Zinc-doped crystals: calculated substitution energy and maximum gap near the Fermi level

For 16 zinc-doped crystals, the substitution energy and maximum gap near the Fermi level were obtained from PBE calculations in Quantum ESPRESSO 7.5 and are collected in the following table.

```
crystal     crystal structure                                                               defect  substitution energy (eV)  max. gap near the Fermi level (eV)
Sc2AlInN4                C2/m                                           Zn-doped, cell of 32 atoms                       3.4                               1.747
MgSiN2                 Pna2_1                                           Zn-doped, cell of 32 atoms                       1.6                               3.814
GaAlSb2                 P-4m2                                           Zn-doped, cell of 32 atoms                       0.4                               0.333
GaP                       R3m  Zn-doped, +1.6% biaxial strain in the (111) plane, cell of 32 atoms                       0.8                               1.158
Ga2BP3                     Pm                                           Zn-doped, cell of 24 atoms                       0.7                               0.497
NaCuO2                   C2/m                                           Zn-doped, cell of 24 atoms                      -0.3                               0.264
CuAg3Cl4                P-43m                                           Zn-doped, cell of 32 atoms                      -0.2                               0.344
HgTe                   P3_221                                           Zn-doped, cell of 24 atoms                      -0.4                               0.615
Al3GaIn2N6               P3m1                                           Zn-doped, cell of 48 atoms                       2.0                               1.104
Al7As4P3                   C2                                           Zn-doped, cell of 28 atoms                       1.4                               1.435
Al4GaInN6                P3m1                                           Zn-doped, cell of 36 atoms                       4.2                               1.517
Al3GaAs3P                 R3m                                           Zn-doped, cell of 32 atoms                       0.9                               1.284
NaLiAl2O4                  Pc                                           Zn-doped, cell of 32 atoms                       3.5                               2.929
GaCuSeS            I2_12_12_1                                           Zn-doped, cell of 32 atoms                       0.2                               0.367
ScAl2GaS6                  R3                                           Zn-doped, cell of 30 atoms                       2.4                               1.548
GaAlAs2                   R3m                                           Zn-doped, cell of 28 atoms                       0.8                               0.756
```

A larger maximum gap near the Fermi level is generally accompanied by a higher substitution energy, although the trend is not strict. Contrary to this tendency, Zn-doped MgSiN2 has a larger maximum gap near the Fermi level than Zn-doped Al4GaInN6 (3.814 eV against 1.517 eV), while its substitution energy is lower (1.6 eV against 4.2 eV). A further exception is found for Zn-doped HgTe and Zn-doped GaAlSb2. Although the maximum gap near the Fermi level of Zn-doped HgTe is larger (0.615 eV against 0.333 eV), its substitution energy is lower (-0.4 eV against 0.4 eV). Neutral defects are assumed throughout, and the pure elements serve as the reservoir with which atoms are exchanged.